We calculated the energy above the bulk and ionisation energy of 6 sheets that contain sulfur with vdW-DF-C09 in SIESTA and give the results in the table.

| crystal | form | energy above the bulk (J/m²) | ionisation energy (eV) |
|---|---|---|---|
| Al2Ge2S5 | single layer | 0.43 | 5.386 |
| Sn3Se2S4 | 2 layers | 0.35 | 6.290 |
| GaS | 3 layers | 0.40 | 5.660 |
| InS | single layer | 0.39 | 6.413 |
| ZrHf2S6 | single layer | 0.47 | 6.279 |
| GeS | 2 layers | 0.69 | 4.869 |

The energy above the bulk and the ionisation energy tend to run against each other. A higher energy above the bulk usually comes with a lower ionisation energy. One case against the tendency: InS has an energy above the bulk of 0.39 J/m² and Sn3Se2S4 one of 0.35 J/m², but the ionisation energy of InS (6.413 eV) is higher than that of Sn3Se2S4 (6.290 eV). The energy above the bulk is highest for GeS (0.69 J/m²) and lowest for Sn3Se2S4 (0.35 J/m²).